**Table of Debye temperature and mean nearest-neighbour distance for crystals of space group R3 that contain oxygen**

The table below lists the Debye temperature and mean nearest-neighbour distance of 9 crystals of space group R3 that contain oxygen, as calculated with PET-OMat-S+D3(BJ) in UPET.

```
crystal    elastic Debye temperature (K)  mean nearest-neighbour distance (Å)
BaHfFe2O6                            424                                2.058
LaFe2BiO6                            433                                2.075
Li2ZrWO6                             540                                1.959
Li2WSnO6                             542                                1.951
Li2TiWO6                             575                                1.900
Li2TaSbO6                            613                                1.966
Li2ZrSeO6                            671                                1.871
Li7VO6                               762                                1.880
Li2ZrSO6                             777                                1.774
```

In general, a larger mean nearest-neighbour distance goes together with a lower Debye temperature. Li2TaSbO6 and Li2WSnO6 form an exception: with mean nearest-neighbour distance values of 1.966 Å and 1.951 Å, the Debye temperature of Li2TaSbO6 (613 K) is higher than that of Li2WSnO6 (542 K). The largest mean nearest-neighbour distance is found for LaFe2BiO6 and the smallest for Li2ZrSO6.